The following table contains the bulk modulus, mean nearest-neighbour distance and Poisson's ratio of 16 crystals that contain iron. These values were obtained by calculation with EAM, run in LAMMPS.

```
crystal             bulk modulus (GPa)  mean nearest-neighbour distance (Å)  Poisson's ratio
Fe3Co (Immm)                     180.9                               2.4646            0.318
Fe3W (Fm-3m)                     246.9                               2.5161            0.323
FeCo3Ni3Pd (P-4m2)               160.6                               2.5112            0.337
Fe6Co5Ni (Cmmm)                  177.2                               2.4550            0.340
Fe3Co3Ni2 (Pmmm)                 151.3                               2.5087            0.347
Fe2Co2NiPt (Amm2)                199.2                               2.4422            0.349
Fe2Co5Pd3 (P3m1)                 169.6                               2.5338            0.355
Fe5Pd4Pt (P4/mmm)                180.8                               2.6362            0.360
FeNi4Pd2 (C2/m)                  151.6                               2.5126            0.363
FeCo2Pd (Pmm2)                   166.4                               2.5475            0.370
Fe3Ni2Pt (Cmmm)                  159.5                               2.5023            0.370
FeCoPd2 (I-4m2)                  189.0                               2.6537            0.370
Fe2Pd (C2/c)                     157.8                               2.5752            0.371
Fe2NiPt5 (I4/mmm)                241.5                               2.6568            0.371
Ta3Fe (Fm-3m)                    173.4                               2.7365            0.381
FeCoPt (Imm2)                    194.2                               2.5370            0.389
```

Of the crystals in the table, Ta3Fe had the largest mean nearest-neighbour distance, at 2.7365 Å, and Fe2Co2NiPt the smallest, at 2.4422 Å. The table showed a tendency for the Poisson's ratio to be higher in crystals where the mean nearest-neighbour distance was larger. This tendency did not hold for Fe3W and Fe2Co2NiPt. Although Fe3W had the larger mean nearest-neighbour distance (2.5161 Å against 2.4422 Å), its Poisson's ratio of 0.323 was lower than the 0.349 of Fe2Co2NiPt. The tendency was likewise broken by Fe2Co5Pd3 relative to Fe3Ni2Pt. With 2.5338 Å, the mean nearest-neighbour distance of Fe2Co5Pd3 was larger than the 2.5023 Å of Fe3Ni2Pt, whereas the Poisson's ratio of Fe2Co5Pd3 was lower, at 0.355 compared with 0.370.